## Mean nearest-neighbour distance and effective hole mass across a set of crystals that contain antimony

For 9 crystals that contain antimony we list here the mean nearest-neighbour distance and effective hole mass, which were obtained from calculations with r2SCAN+D3(BJ), carried out in VASP 6.6.1. The mean atomic mass in the table is not a result of the calculations but follows directly from the chemical formula.

| crystal | mean atomic mass (u) | mean nearest-neighbour distance (Å) | hole mass (mₑ) |
|---|---|---|---|
| Al2SbAs (P-4m2) | 62.7 | 2.52 | 0.229 |
| Al4GaSb2As3 (I-4m2) | 64.6 | 2.52 | 0.232 |
| Sb2S2O (C2/m) | 64.7 | 2.28 | 1.413 |
| GaAlSb2 (Cm) | 85.1 | 2.65 | 0.164 |
| Sc4Sb3AsTe4Se8 (R3m) | 88.1 | 2.74 | 0.265 |
| Sb2TeSeS (R3m) | 96.4 | 2.85 | 0.598 |
| BiSbTeSe2 (R3m) | 123.3 | 2.90 | 0.305 |
| BiSb3Te5Se (Cm) | 129.1 | 2.94 | 0.109 |
| BiSbTe2Se (Cm) | 133.0 | 2.97 | 0.248 |

The mean atomic mass and the mean nearest-neighbour distance tend to go together: where the mean atomic mass is higher, the mean nearest-neighbour distance is mostly larger as well. Compare Sb2S2O and Al2SbAs. Although the mean atomic mass of Sb2S2O is higher (64.7 u against 62.7 u), its mean nearest-neighbour distance (2.28 Å) is smaller than the 2.52 Å of Al2SbAs. The largest mean nearest-neighbour distance in the table belongs to BiSbTe2Se and the smallest to Sb2S2O, the two values being 2.97 Å and 2.28 Å.